Exercise: density and Young's modulus for crystals that contain germanium

Below are 6 crystals that contain germanium. For each one the density and Young's modulus were calculated with r2SCAN, using GPAW.

```
crystal     structure  density (g/cm³)  Young's modulus (GPa)
SiGe7           P-43m            4.943                 135.90
Si5Ge            P3m1            2.860                 161.07
Ga4SiGeSe2        I-4            4.736                  92.11
GeSn        rock salt            6.760                  66.92
GeSnS2         P4/mmm            4.799                  90.74
Li2Ga2SiGe      P-4m2            4.081                 115.01
```

As a rule, the density is lower in the crystals whose Young's modulus is higher. The rule is not strict. Compare SiGe7 and Ga4SiGeSe2. The Young's modulus is higher for SiGe7, 135.90 GPa against 92.11 GPa. Still, the density of SiGe7 is higher, 4.943 g/cm³ against 4.736 g/cm³. GeSn has the highest density in the table, 6.760 g/cm³. The lowest density belongs to Si5Ge, with 2.860 g/cm³.